### Mean nearest-neighbour distance and minimum direct gap for a set of crystals that contain gallium

The table below gives the calculated mean nearest-neighbour distance and minimum direct gap of 16 crystals that contain gallium, obtained with AM05 in VASP. The mean atomic mass column is derived from the formula and is not a result of the runs.

```
crystal    structure  mean nearest-neighbour distance (Å)  minimum direct gap (eV)  mean atomic mass (u)
ScAl2GaN4     P4/mmm                               2.0392                    0.672                    28
AlGaO3            Cm                               1.8269                    3.349                    29
Sc4GaN5         R-3m                               2.2052                    1.253                    32
Sc3GaN4        P-43m                               2.0317                    1.987                    33
NbGaO4         P-4m2                               1.9238                    2.328                    38
ScGaCu2O4      P-3m1                               1.8854                    1.560                    38
Ga3BP2N2       P-4m2                               1.9865                    0.263                    39
ScGa3N4        P-43m                               1.9755                    2.597                    39
GaN         wurtzite                               1.9441                    2.010                    42
Ga3AsP2         P3m1                               2.3695                    1.239                    58
AgGaS2         I-42d                               2.3458                    1.028                    60
Ga2AsP         P-4m2                               2.3910                    1.089                    61
AlGa2As3       I-4m2                               2.4579                    0.859                    65
NbGaPb2O6     P4/mmm                               2.1099                    1.162                    67
GaAgTe2        I-42d                               2.6714                    0.286                   108
Ga2CdTe4         I-4                               2.6660                    1.144                   109
```

Of these crystals, AlGaO3 has the largest minimum direct gap, at 3.349 eV, whilst Ga3BP2N2 has the smallest minimum direct gap, at 0.263 eV. In most cases a crystal with a larger mean nearest-neighbour distance has a smaller minimum direct gap. The tendency does not hold for Ga3AsP2 against Ga3BP2N2: the mean nearest-neighbour distance is larger for Ga3AsP2 (2.3695 Å against 1.9865 Å), whereas its minimum direct gap is larger (1.239 eV against 0.263 eV). Of the crystals listed, 4 contain oxygen. Their mean minimum direct gap is 2.100 eV, compared with 1.202 eV for the rest. ScAl2GaN4 and Sc3GaN4 have nearly the same mean nearest-neighbour distance (2.0392 Å and 2.0317 Å) but clearly different minimum direct gaps (0.672 eV and 1.987 eV).